A look at the maximum zone-centre phonon frequency without LO shift, elastic constant C33 and formation energy of crystals of space group R3m that contain selenium

I ran SevenNet-l3i5 calculations in SevenNet for 12 crystals of space group R3m that contain selenium, and the table collects the resulting maximum zone-centre phonon frequency without LO shift, elastic constant C33 and formation energy. The mean atomic mass is not a result of the calculations. I read it off the formula.

```
crystal,"max. phonon at Γ, no LO shift (cm⁻¹)",C33 (GPa),formation energy (eV/atom),mean atomic mass (u)
Hg7SeS6,269,73,-0.146,119.68
InCdSbSe,188,65,-0.377,106.99
AlCdSbSe,317,74,-0.436,85.03
Zn4HgTe2Se3,202,88,-0.504,95.42
Zn2Cd2Te3Se,178,72,-0.506,102.17
Zn5Hg2SeS6,316,114,-0.579,71.39
Zn3CdSe3S,262,91,-0.698,72.19
Zn7Se5S2,300,108,-0.738,65.47
Mg2Zn3TeSe4,297,84,-0.823,68.82
MgPbSeS,218,88,-0.892,85.63
Mg2Zn5SeS6,378,114,-0.947,46.20
KGdSeO,329,70,-2.138,72.83
```

As a rule of thumb, the mean atomic mass and the elastic constant C33 pull in opposite directions here: where the mean atomic mass is higher, the elastic constant C33 tends to be lower. The tendency does not hold for Zn4HgTe2Se3 compared with KGdSeO. Although the mean atomic mass of Zn4HgTe2Se3 is higher (95.42 u against 72.83 u), its elastic constant C33, 88 GPa, is higher than the 70 GPa of KGdSeO. The mean atomic mass barely separates Zn3CdSe3S (72.19 u) from KGdSeO (72.83 u). The elastic constant C33 does, at 91 GPa against 70 GPa.